Listed are 12 gallium-doped crystals that contain silicon together with their change in volume per atom, substitution energy and density of states near the Fermi level. The values were calculated in the unnamed code with PBE.

| crystal | crystal structure | defect | change in volume (%) | substitution energy (eV) | DOS within 0.4 eV of the Fermi level (states/eV per atom) |
|---|---|---|---|---|---|
| LaMn2Si2 | I4/mmm | Ga-doped, cell of 25 atoms | 1.1 | 0.912 | 0.71 |
| La2FeCoSi2 | P-4m2 | Ga-doped, cell of 24 atoms | 0.7 | 0.963 | 0.71 |
| TiPt3Si4 | Pm | Ga-doped, cell of 32 atoms | 0.6 | 0.045 | 0.50 |
| TiSiGe | F222 | Ga-doped, cell of 36 atoms | 0.1 | 0.148 | 0.40 |
| V2Si3C5 | P3m1 | Ga-doped, cell of 40 atoms | 0.9 | 1.575 | 0.39 |
| WSiC2 | P6_3mc | Ga-doped, cell of 32 atoms | 1.5 | 1.054 | 0.38 |
| Co3NiSi8 | Pmmm | Ga-doped, cell of 24 atoms | 1.2 | 0.623 | 0.31 |
| NiSi2 | fluorite | Ga-doped, cell of 24 atoms | 0.4 | -0.133 | 0.27 |
| TaW3Si8 | I4/mmm | Ga-doped, cell of 24 atoms | 0.8 | 0.677 | 0.26 |
| WSiGe | Cm | Ga-doped, cell of 45 atoms | -0.1 | -0.288 | 0.22 |
| SiGe6C | P3m1 | Ga-doped, cell of 32 atoms | 0.4 | 0.273 | 0.14 |
| Si5GeC4 | Imm2 | Ga-doped, cell of 30 atoms | 1.2 | 0.516 | 0.06 |

The substitution energy ranges from -0.288 eV for Ga-doped WSiGe to 1.575 eV for Ga-doped V2Si3C5. The change in volume per atom and the substitution energy tend to increase together: where the change in volume per atom is larger, the substitution energy is mostly higher too. Ga-doped Si5GeC4 and Ga-doped La2FeCoSi2 illustrate that the relation is not strict: Ga-doped Si5GeC4 has the larger change in volume per atom of the two (1.2 % against 0.7 %), yet the lower substitution energy (0.516 eV against 0.963 eV).

The energies listed apply to neutral defects, where atoms are exchanged with the pure elements.